The following table summarises the work function, surface energy, mean nearest-neighbour distance and band gap obtained so far for 13 films that contain scandium. Every value comes from a calculation with PBE, run in VASP 6.6.1.

```
crystal           crystal structure    film  work function (eV)  surface energy (J/m²)  mean nearest-neighbour distance (Å)  band gap (eV)
Sc2TaNbN4(11-20)              P-6m2   4.6 Å                 3.4                   2.72                               2.0263            0.0
ScCu2IN2(100)                 I-4m2   6.1 Å                 5.3                   0.57                               2.1284            0.0
ScCuP2(100)                  P4/nmm   7.2 Å                 4.2                   1.30                               2.3778            0.0
Sc2Co(101)                   I4/mcm   4.2 Å                 3.2                   1.23                               2.4256            0.0
ScHfCo2(110)                Heusler   4.4 Å                 3.7                   1.61                               2.4981            0.0
ScNbSi2(110)                 Pmn2_1   9.8 Å                 4.0                   1.74                               2.5358            0.0
ScAuGe(110)            half-Heusler   6.7 Å                 4.4                   1.33                               2.7064            0.0
ScZn2(001)                 I4_1/amd   5.9 Å                 3.3                   0.88                               2.7405            0.0
ScPt3(111)               Cu3Au type   4.6 Å                 4.8                   1.66                               2.7649            0.0
ScNb(11-20)                 WC type   7.7 Å                 3.1                   1.40                               2.7935            0.0
ScAu3(0001)                P6_3/mmc  12.0 Å                 4.4                   1.03                               2.8847            0.0
ScAg2(001)                   I4/mmm  13.5 Å                 4.4                   1.29                               2.9355            0.0
Sc3Cd(0001)                P6_3/mmc  15.6 Å                 3.7                   1.17                               3.1429            0.0
```

No consistent trend links the surface energy to the mean nearest-neighbour distance across these crystals.